Collected here are 6 crystals of space group P-6m2 that contain sulfur together with their minimum direct gap and lattice parameter a, as calculated in CP2K with LDA. The mean atomic mass needs no calculation of the crystal, since it follows from the formula alone.

```
crystal	mean atomic mass (u)	minimum direct gap (eV)	a (Å)
Y2GaInS6	55	0.3	4.1897
CdZnS2	60	0.7	4.1689
MoSeS	69	0.9	3.1936
GaS	51	1.5	3.5432
GaBS2	36	2.2	3.2418
InS	73	0.6	3.8231
```

At 4.1897 Å, the lattice parameter a of Y2GaInS6 is the largest in the table. At the other end stands MoSeS, whose lattice parameter a of 3.1936 Å is the smallest. On the whole, the lattice parameter a is smaller where the minimum direct gap is larger, although the rule is not strict. Not every pair fits, however. Compared with InS, CdZnS2 has the larger minimum direct gap, 0.7 eV against 0.6 eV, and still its lattice parameter a of 4.1689 Å is larger than the 3.8231 Å of InS.